For 8 crystals of space group P4/mmm we calculated the volume per atom and density with PBE, using the unnamed code. The results are collected in the table below. Note for newcomers: the mean atomic mass column comes from the chemical formula, not from the calculations.

| crystal | mean atomic mass (u) | volume per atom (Å³) | density (g/cm³) |
|---|---|---|---|
| B6C | 11.0 | 6.9 | 2.63 |
| Cs3Sc2 | 97.7 | 62.2 | 2.61 |
| SrAgI3 | 115.2 | 40.9 | 4.67 |
| PtTeSe3 | 111.9 | 27.8 | 6.69 |
| KZnI3 | 97.0 | 38.3 | 4.21 |
| Ge2SnP2 | 65.2 | 23.5 | 4.60 |
| GeI | 99.8 | 26.9 | 6.15 |
| TaW5 | 183.4 | 16.4 | 18.53 |

The highest density in the table belongs to TaW5, and the lowest density belongs to Cs3Sc2. Sorting by mean atomic mass and by density gives broadly similar orders, since crystals with a higher mean atomic mass tend to have a higher density.

A counterexample: Cs3Sc2 (mean atomic mass 97.7 u, density 2.61 g/cm³) and Ge2SnP2 (mean atomic mass 65.2 u, density 4.60 g/cm³). The mean atomic mass of Cs3Sc2 is higher, yet its density is lower. Cs3Sc2 has heavier atoms than Ge2SnP2, yet it is less dense. This follows from the volume per atom, 62.2 Å³ for Cs3Sc2 against 23.5 Å³ for Ge2SnP2, because density is mean atomic mass divided by volume per atom.